### Data on Fermi velocity and density of states near the Fermi level for crystals that contain lanthanum

Listed below are 7 crystals that contain lanthanum with their Fermi velocity and density of states near the Fermi level, as obtained from MS2 calculations in GPAW. Structures: relaxed with PBEsol prior to the calculations reported here. The mean atomic mass is not a calculated result. It follows from the chemical formula.

```
crystal,structure,mean Fermi velocity (×10⁵ m/s),mean atomic mass (u),DOS within 0.2 eV of the Fermi level (states/eV per atom)
SrLa,WC type,2.4,113.3,1.643
SrLa,Cmmm,2.5,113.3,1.575
SrLa,R-3m,2.6,113.3,1.717
SrLa,CsCl type,2.7,113.3,1.596
LaGa2,P6/mmm,4.9,92.8,0.520
LaCu2,P6/mmm,5.5,88.7,0.595
LaTe,rock salt,7.0,133.3,0.645
```

Crystals with a higher Fermi velocity tend to have a lower density of states near the Fermi level. The tendency does not hold in every case. Compare LaTe and LaGa2: the former has the higher Fermi velocity (7.0 ×10⁵ m/s against 4.9 ×10⁵ m/s), but its density of states near the Fermi level is higher (0.645 states/eV per atom against 0.520 states/eV per atom).

Averaged over the 4 crystals that contain strontium, the density of states near the Fermi level is 1.633 states/eV per atom. Over the others it is 0.587 states/eV per atom. The highest density of states near the Fermi level in the table belongs to SrLa (R-3m) (1.717 states/eV per atom), the lowest density of states near the Fermi level to LaGa2 (0.520 states/eV per atom).